For 12 crystals that contain vanadium, we collect here the Debye temperature, volume per atom and density as calculated with SevenNet-0 using SevenNet. Only the mean atomic mass is not computed here. It is fixed by the formula of each crystal.

| crystal | elastic Debye temperature (K) | volume per atom (Å³) | density (g/cm³) | mean atomic mass (u) |
|---|---|---|---|---|
| VCrB2 (Cm) | 674 | 8.74 | 5.9 | 31 |
| ZrTiVN3 (I4mm) | 598 | 10.39 | 6.2 | 39 |
| TaVN2 (Amm2) | 505 | 10.09 | 10.7 | 65 |
| Mg2V2O7 (C2/m) | 474 | 12.61 | 3.1 | 24 |
| LuYV2O8 (I-4) | 443 | 11.91 | 5.7 | 41 |
| Na2V3MnO8 (R3) | 416 | 11.95 | 3.8 | 27 |
| NbV5Ni2 (P-4m2) | 372 | 13.52 | 7.1 | 58 |
| TaV2MoO8 (Cm) | 352 | 13.37 | 5.2 | 42 |
| Hf3VO8 (Cm) | 351 | 14.13 | 7.0 | 60 |
| NbV5Pt2 (P-4m2) | 311 | 14.69 | 10.4 | 92 |
| Ta2NbVO8 (C222) | 300 | 13.29 | 6.6 | 53 |
| TaVBi2O8 (P2/c) | 290 | 15.47 | 7.0 | 65 |

Looking down the table, the crystals with a larger volume per atom mostly show a lower Debye temperature. Still, there are departures from the trend, such as NbV5Ni2 and Ta2NbVO8. Here NbV5Ni2 has the larger volume per atom, at 13.52 Å³ against 13.29 Å³, while its Debye temperature is higher, at 372 K against 300 K.